## Data for crystals that contain ruthenium: density of states near the Fermi level and volume per atom

The table below lists the density of states near the Fermi level and volume per atom of 12 crystals that contain ruthenium, as I calculated them with PBE in VASP 6.6.1.

\begin{tabular}{lrr}
\hline
crystal & DOS within 0.2 eV of the Fermi level (states/eV per atom) & volume per atom (Å³) \\
\hline
KLaRu2S6 (P4/mmm) & 0.80 & 20.76 \\
LaAlRu (Imma) & 0.67 & 20.19 \\
PrRu2Si2 (I4/mmm) & 1.20 & 17.26 \\
PtRu4 (P-3m1) & 0.99 & 14.16 \\
CrRu6Mo (Pmm2) & 1.02 & 13.79 \\
AlNiIrRu (R3m) & 1.18 & 13.60 \\
Sr2ZrRuO6 (C2/m) & 0.27 & 13.29 \\
Ba2TiRuO6 (Amm2) & 0.38 & 13.03 \\
Fe2CoRu (P4/mmm) & 1.22 & 12.36 \\
Fe2RuBiO6 (R3) & 0.56 & 11.86 \\
Co2NiRu (P4/mmm) & 1.38 & 11.67 \\
ZrHf2RuN4 (Pmmm) & 0.35 & 11.40 \\
\hline
\end{tabular}

Knowing the volume per atom of a crystal in this table tells little about its density of states near the Fermi level. Of the crystals listed, Co2NiRu has the highest density of states near the Fermi level (1.38 states/eV per atom) and Sr2ZrRuO6 the lowest density of states near the Fermi level (0.27 states/eV per atom).